The density and mean nearest-neighbour distance of 8 crystals of space group Cmcm that contain palladium are listed below. They were computed with the unnamed plane-wave code, using PBEsol. The mean atomic mass follows directly from the formula. No calculation is needed for it.

| crystal | density (g/cm³) | mean nearest-neighbour distance (Å) | mean atomic mass (u) |
|---|---|---|---|
| Pd2Pt | 15.392 | 2.735 | 135.97 |
| FePd6Pt | 12.864 | 2.697 | 111.18 |
| Pd | 11.597 | 2.642 | 106.42 |
| ScZnPd | 7.195 | 2.662 | 72.25 |
| BaPdS2O | 5.510 | 2.285 | 64.77 |
| SrPdS2O | 5.039 | 2.234 | 54.83 |
| NiPd2B3 | 8.950 | 1.997 | 50.66 |
| CaPdS2O | 4.449 | 2.189 | 45.32 |

In most cases, a higher mean atomic mass goes with a larger mean nearest-neighbour distance. Pd and ScZnPd go against this tendency. The mean atomic mass of Pd is higher, 106.42 u against 72.25 u. Yet its mean nearest-neighbour distance is smaller, 2.642 Å against 2.662 Å.